The table lists the maximum shift of a host atom and outward shift of the neighbours of 12 point defects in crystals that contain germanium, all calculated with GFN1-xTB in tblite.

```
crystal,crystal structure,defect,max. shift of a host atom (Å),mean outward shift of neighbours (Å)
Ge3C,P3m1,"C-on-Ge antisite (next to 3 C), cell of 36 atoms",0.76,-0.7
SiGe3,C2/m,"Si vacancy, +0.8% biaxial strain in the (100) plane, cell of 31 atoms",0.21,-0.1
Ge5Sn3,P3m1,"Sn vacancy (next to 4 Sn), cell of 31 atoms",1.02,-0.8
GeSn,R-3m,"Ge vacancy, cell of 27 atoms",0.74,-0.7
SiGe4Sn,Imm2,"Ge-on-Si antisite, cell of 30 atoms",0.03,0.0
Si5Ge5Sn2,P3m1,"Si-on-Ge antisite (site 2 of 5), cell of 36 atoms",0.05,0.0
SiGe7,P3m1,"Ge vacancy (site 1 of 7), cell of 31 atoms",0.13,-0.1
SiGe,C2/m,"Si vacancy, −1% biaxial strain in the (11-20) plane, cell of 35 atoms",0.59,-0.3
SiGe5,Cm,"Ge-on-Si antisite, +1.5% biaxial strain in the (11-20) plane, cell of 24 atoms",0.03,0.0
Si2GeSn,P-4m2,"Ge-on-Si antisite, cell of 32 atoms",0.06,0.0
Si3Ge5,Pmm2,"Ge vacancy (site 2 of 4), +0.75% biaxial strain in the (100) plane, cell of 31 atoms",0.22,-0.1
Si2Ge3Sn,P3m1,"Sn-on-Si antisite (site 2 of 2), cell of 24 atoms",0.18,0.2
```

A larger outward shift of the neighbours usually comes with a smaller maximum shift of a host atom here, with some exceptions. Compare the Sn-on-Si antisite in Si2Ge3Sn and the Ge-on-Si antisite in SiGe4Sn. The outward shift of the neighbours of the Sn-on-Si antisite in Si2Ge3Sn is larger (0.2 Å against 0.0 Å), but its maximum shift of a host atom is larger (0.18 Å against 0.03 Å).